# Gap between filled and empty levels, change in volume per atom and substitution energy of point defects in crystals that contain oxygen

Below are 8 point defects in crystals that contain oxygen. For each one, the table shows the gap between filled and empty levels, change in volume per atom and substitution energy that come out of our r2SCAN+D3(BJ)-ATM calculations in the unnamed plane-wave code.

```
crystal   crystal structure                      defect  gap between filled and empty levels (eV)  change in volume (%)  substitution energy (eV)
HfW2O8                P-3m1  Mo-doped, cell of 33 atoms                                     4.111                −0.103                      0.69
MgO               rock salt  Hf-doped, cell of 54 atoms                                     0.000                 1.930                      5.07
Al4Bi2O9               Pbam  Ti-doped, cell of 30 atoms                                     0.997                −1.146                     −2.89
In2Si2O7              Fd-3m  Ge-doped, cell of 44 atoms                                     2.606                 1.248                      3.11
Hf3TiO8               P-43m  Sb-doped, cell of 48 atoms                                     0.631                 1.279                      7.31
SrSiO3     cubic perovskite  Ge-doped, cell of 40 atoms                                     3.223                 1.503                      2.87
LiNbO2             P6_3/mmc   P-doped, cell of 32 atoms                                     0.000                 5.474                      6.45
ZrO2                 P2_1/c  In-doped, cell of 48 atoms                                     0.000                 0.644                      8.24
```

Of all these crystals, Ti-doped Al4Bi2O9 shows the lowest substitution energy at −2.89 eV, while In-doped ZrO2 reaches 8.24 eV, the highest substitution energy here. When the gap between filled and empty levels goes up, the substitution energy mostly goes down.

One exception shows up with Sb-doped Hf3TiO8 and Hf-doped MgO: Sb-doped Hf3TiO8 has the larger gap between filled and empty levels (0.631 eV against 0.000 eV), and still its substitution energy is higher, 7.31 eV against 5.07 eV. Another pair that doesn't fit is Ge-doped SrSiO3 and Ti-doped Al4Bi2O9. If you put their numbers side by side, the gap between filled and empty levels is 3.223 eV for Ge-doped SrSiO3 and 0.997 eV for Ti-doped Al4Bi2O9, so Ge-doped SrSiO3 has the larger gap between filled and empty levels. The substitution energy, though, is 2.87 eV for Ge-doped SrSiO3 and −2.89 eV for Ti-doped Al4Bi2O9, which makes it higher for Ge-doped SrSiO3.